### Calculated Poisson's ratio, maximum zone-centre phonon frequency without LO shift, lattice parameter a and elastic constant C11 for crystals with the spinel structure

Calculations with PBEsol, run in VASP, gave the Poisson's ratio, maximum zone-centre phonon frequency without LO shift, lattice parameter a and elastic constant C11 of 12 crystals with the spinel structure, which are listed in the table.

```
crystal   Poisson's ratio  max. phonon at Γ, no LO shift (cm⁻¹)   a (Å)  C11 (GPa)
Mg2SiO4            0.2344                                   811   8.077        327
Li2MoO4            0.2730                                   891   8.395        107
MgAl2O4            0.2811                                   746   8.106        268
ZnAl2O4            0.2822                                   755   8.098        292
Rb2MoO4            0.2923                                   882  10.264         76
ZnGa2O4            0.3125                                   685   8.352        260
ZnIn2O4            0.3236                                   575   8.934        212
Y2MgS4             0.3429                                   329  11.045         88
Al2CuSe4           0.3539                                   307  10.419        107
SiSn2O4            0.4067                                   780   9.161        183
CaAl2S4            0.4078                                   397  10.504         82
CaY2Se4            0.4153                                   222  11.867         56
```

Across the table, the elastic constant C11 was generally lower for crystals whose lattice parameter a was larger. The tendency did not hold for Y2MgS4 and Rb2MoO4. Although the lattice parameter a of Y2MgS4 was larger (11.045 Å, compared with 10.264 Å), its elastic constant C11 came out higher (88 GPa, compared with 76 GPa).